Below are the mean nearest-neighbour distance, band gap and density of 11 crystals of space group Pnma that contain oxygen. The calculations used r2SCAN as implemented in the unnamed plane-wave code.

| crystal | mean nearest-neighbour distance (Å) | band gap (eV) | density (g/cm³) |
|---|---|---|---|
| TiSO5 | 1.56 | 2.60 | 2.8 |
| HfSO5 | 1.59 | 4.82 | 4.4 |
| Cu2HIO | 1.71 | 1.04 | 5.1 |
| SnTeO5 | 1.83 | 0.18 | 4.3 |
| V2GeO4F2 | 1.84 | 0.00 | 4.5 |
| Li2O | 1.94 | 6.58 | 2.2 |
| CaCo2O4 | 1.97 | 1.28 | 5.7 |
| ZnSnO3 | 2.01 | 2.03 | 7.0 |
| GdScO3 | 2.13 | 4.43 | 6.6 |
| Y2O3 | 2.27 | 3.30 | 5.9 |
| SrHgO2 | 2.29 | 0.78 | 8.4 |

- SrHgO2 has the largest mean nearest-neighbour distance in the table, 2.29 Å, and TiSO5 has the smallest mean nearest-neighbour distance, 1.56 Å.
- There is a tendency for the mean nearest-neighbour distance to be larger when the density is higher.
- HfSO5 and Li2O go against this tendency. HfSO5 has the higher density (4.4 g/cm³ against 2.2 g/cm³), yet its mean nearest-neighbour distance is smaller: 1.59 Å against 1.94 Å.